The following table covers 8 point defects in crystals that contain bromine. The defect formation energy and gap between filled and empty levels given there were calculated in GPAW with PBE.

```
crystal    crystal structure                                                                       defect  defect formation energy (eV)  gap between filled and empty levels (eV)
Ti2BrN2Cl                  –                                   Br-on-Cl antisite, sheet, cell of 24 atoms                          0.37                                       0.6
Cs4I3Br                Im-3m                                             O interstitial, cell of 33 atoms                          0.52                                       2.7
SrBr2                   Pnma                                          Br-on-Sr antisite, cell of 24 atoms                          0.76                                       0.3
Tl3Br2Cl               P-6m2  Tl interstitial, −2.4% biaxial strain in the (0001) plane, cell of 25 atoms                          1.12                                       0.0
Ag2BrCl                 R-3m  Ag interstitial, −1.5% biaxial strain in the (0001) plane, cell of 29 atoms                          1.67                                       0.0
K2PtBr4               P4/mmm        Pt vacancy, +2.4% biaxial strain in the (001) plane, cell of 27 atoms                          2.02                                       0.0
Na2BrCl                 R-3m                                            Na interstitial, cell of 29 atoms                          2.29                                       0.0
CaMgAsBr                Pmm2                                                 As vacancy, cell of 31 atoms                          2.88                                       0.2
```

- The gap between filled and empty levels and the defect formation energy tend to move in opposite directions: crystals with a larger gap between filled and empty levels mostly show a lower defect formation energy.
- This does not hold for the As vacancy in CaMgAsBr and the Tl interstitial in Tl3Br2Cl. The gap between filled and empty levels of the As vacancy in CaMgAsBr is larger, at 0.2 eV against 0.0 eV, but its defect formation energy is higher, at 2.88 eV against 1.12 eV.
- The highest defect formation energy belongs to the As vacancy in CaMgAsBr (2.88 eV), and the lowest defect formation energy to the Br-on-Cl antisite in Ti2BrN2Cl (0.37 eV).